For 11 point defects in crystals that contain gold, the table gives the density of states near the Fermi level, change in volume per atom and distance to the site's neighbours. The values come from calculations with HSE06, carried out in the unnamed plane-wave code.

```
crystal    crystal structure                      defect  DOS within 0.4 eV of the Fermi level (states/eV per atom)  change in volume (%)  mean distance to neighbours (Å)
K2AuBr4               P4/mmm  Rb-doped, cell of 28 atoms                                                        0.3                   1.3                            3.536
Ag3Au                 I4/mmm  In-doped, cell of 32 atoms                                                        0.2                   0.8                            2.952
CaAu2Ge2              I4/mmm  As-doped, cell of 25 atoms                                                        0.2                   0.3                            2.681
Au5Sn                    R32  Lu-doped, cell of 24 atoms                                                        0.3                   1.9                            3.011
Au                       fcc                    6.25% Ca                                                        0.3                   2.6                            2.969
LaNiAuSn2               Cmme  Bi-doped, cell of 30 atoms                                                        0.3                   0.8                            2.842
CuAu                  P4/mmm  Pt-doped, cell of 32 atoms                                                        0.2                  -0.5                            2.731
Ta3Au                  Pm-3n  Ag-doped, cell of 32 atoms                                                        0.9                   0.1                            2.907
V2AuPdS4               P-3m1  Mn-doped, cell of 32 atoms                                                        0.3                  -0.6                            2.281
NbAu2                 P6/mmm  Mo-doped, cell of 27 atoms                                                        0.3                  -0.3                            2.960
In3Au4Sn3               P3m1                    8.33% Pt                                                        0.3                  -1.1                            2.788
```

On the whole, the crystals with the larger change in volume per atom are also those with the larger distance to the site's neighbours. Compare Bi-doped LaNiAuSn2 with Mo-doped NbAu2. The change in volume per atom is 0.8 % for Bi-doped LaNiAuSn2 and -0.3 % for Mo-doped NbAu2. The distance to the site's neighbours, however, is 2.842 Å for Bi-doped LaNiAuSn2 and 2.960 Å for Mo-doped NbAu2, so it is smaller for Bi-doped LaNiAuSn2. At 2.6 %, the change in volume per atom of Au with 6.25% Ca is the largest in the table. At the other end stands In3Au4Sn3 with 8.33% Pt, with -1.1 %.